### Computed volume per atom and shear modulus across crystals of space group Cm

Runs with PET-MAD-S 1.6 in UPET give the volume per atom and shear modulus of 12 crystals of space group Cm shown below.

```
crystal         volume per atom (Å³)  shear modulus (GPa)
Cd7Te5SeS                     32.679                12.89
Mg3Zn2Cd3Se3S5                24.054                19.87
Mg3Zn4Cd2Se9                  25.157                21.37
GaIn5Sb3As3                   30.519                24.49
Mg2Zn2H5F3                    10.048                26.84
AlIn4P5                       24.561                33.47
Si7GeSn4                      24.937                36.05
In8AsN7                       16.820                45.92
Ir3TeSe5                      20.549                47.34
Ca2Mg4AsN3                    15.569                51.05
Al3B5As8                      17.363                57.58
WMoAs2P2                      16.049               105.51
```

As a rule, where the volume per atom is larger, the shear modulus is lower. Compare Ir3TeSe5 with Mg2Zn2H5F3: the volume per atom of Ir3TeSe5 is larger at 20.549 Å³ (against 10.048 Å³), but its shear modulus of 47.34 GPa is higher than the 26.84 GPa of Mg2Zn2H5F3. The mean volume per atom is 27.297 Å³ for the 3 crystals that contain cadmium and 19.602 Å³ for all others. At the top in volume per atom stands Cd7Te5SeS with 32.679 Å³, at the bottom Mg2Zn2H5F3 with 10.048 Å³.